The table below lists the Young's modulus, volume per atom and bulk modulus of 8 crystals that contain cobalt, all calculated with HSE06 in the unnamed code.

| crystal | Young's modulus (GPa) | volume per atom (Å³) | bulk modulus (GPa) |
|---|---|---|---|
| V2Co (I4/mcm) | 145 | 12.2 | 236 |
| TiCo2Si2 (I4/mmm) | 279 | 12.4 | 205 |
| ZrTaCo4Si4 (Cmmm) | 341 | 12.7 | 224 |
| AlCo2Ge2 (P-3m1) | 190 | 13.0 | 156 |
| Hf3VCo4 (Im-3m) | 220 | 15.5 | 138 |
| Nb6CoRh (Pm-3) | 256 | 16.4 | 220 |
| CoPtCl6 (R-3) | 55 | 21.4 | 37 |
| CoPtBr6 (R-3) | 46 | 25.7 | 32 |

Among these crystals, V2Co has the smallest volume per atom, 12.2 Å³, while CoPtBr6 has the largest volume per atom, 25.7 Å³. The bulk modulus and the volume per atom broadly run against each other here. Where the bulk modulus is higher, the volume per atom is mostly smaller. An example that breaks the trend is Nb6CoRh, which has a higher bulk modulus than AlCo2Ge2 (220 GPa and 156 GPa) but a volume per atom that is larger (16.4 Å³ and 13.0 Å³).